The table below lists the elastic constant C13, volume per atom, minimum optical phonon frequency and maximum zone-centre phonon frequency without LO shift of 7 crystals of space group R-3m, all calculated with MACE-MPA-0 in MACE.

```
crystal     C13 (GPa)  volume per atom (Å³)  min. optical phonon at Γ (cm⁻¹)  max. phonon at Γ, no LO shift (cm⁻¹)
NiCu5O8           121                10.236                            125.9                                536.92
Fe4Pd              95                12.745                            142.3                                209.99
Mg4Zn3O7           87                 9.871                             66.5                                571.68
MgMn2GaNi4         66                12.685                            105.0                                325.45
Co2Ag3             62                15.326                             43.3                                187.42
Mg6CuS7            43                17.511                             23.1                                393.34
Na2CdSe2O6         11                15.507                           -130.3                                781.81
```

By and large, the minimum optical phonon frequency rises with the elastic constant C13. Crystals whose elastic constant C13 is higher tend to have a minimum optical phonon frequency that is higher. It does not hold for NiCu5O8 against Fe4Pd: elastic constant C13 121 GPa against 95 GPa, but minimum optical phonon frequency 125.9 cm⁻¹ against 142.3 cm⁻¹, so the minimum optical phonon frequency of NiCu5O8 is lower. The highest minimum optical phonon frequency in the table belongs to Fe4Pd (142.3 cm⁻¹), and the lowest to Na2CdSe2O6 (-130.3 cm⁻¹). Negative frequencies in the phonon table stand for imaginary frequencies, which means the structure is not stable in this form.